Calculated volume per atom, formation energy and band gap for crystals of space group I-4

For 12 crystals of space group I-4, volume per atom, formation energy and band gap were computed using r2SCAN in VASP, and the results are collected below. The mean atomic mass is not a calculated result. It follows directly from the formula.

| crystal | volume per atom (Å³) | formation energy (eV/atom) | mean atomic mass (u) | band gap (eV) |
|---|---|---|---|---|
| Cd4HgTe5 | 35.316 | -0.488 | 128.8 | 0.80 |
| MgHgPb2As4 | 29.661 | -0.098 | 117.4 | 0.00 |
| ZnCdPb2As4 | 28.300 | -0.096 | 111.5 | 0.00 |
| Al2HgTe4 | 32.964 | -0.479 | 109.3 | 1.53 |
| Ga4InAs5 | 23.796 | -0.438 | 76.8 | 0.72 |
| BeCdGe2As4 | 22.477 | -0.163 | 70.8 | 0.63 |
| BaSrZrSnO6 | 14.093 | -3.086 | 53.1 | 4.75 |
| LaTiSnO6 | 13.559 | -2.621 | 44.6 | 0.00 |
| GeCS4 | 19.801 | 0.056 | 35.5 | 2.18 |
| SnSiO4 | 17.880 | -2.236 | 35.1 | 3.95 |
| BSbO4 | 13.145 | -1.775 | 32.8 | 3.38 |
| CaMgNi4O8 | 10.602 | -1.640 | 30.5 | 0.44 |

Sorting by volume per atom puts the crystals roughly, but not strictly, in order of rising mean atomic mass. Not every pair fits. GeCS4 has 19.801 Å³ for the volume per atom and BaSrZrSnO6 has 14.093 Å³, but the mean atomic mass of GeCS4 (35.5 u) is lower than that of BaSrZrSnO6 (53.1 u). The 3 crystals that contain mercury have a mean volume per atom of 32.647 Å³. The others average 18.184 Å³. The volume per atom ranges from 10.602 Å³ for CaMgNi4O8 to 35.316 Å³ for Cd4HgTe5.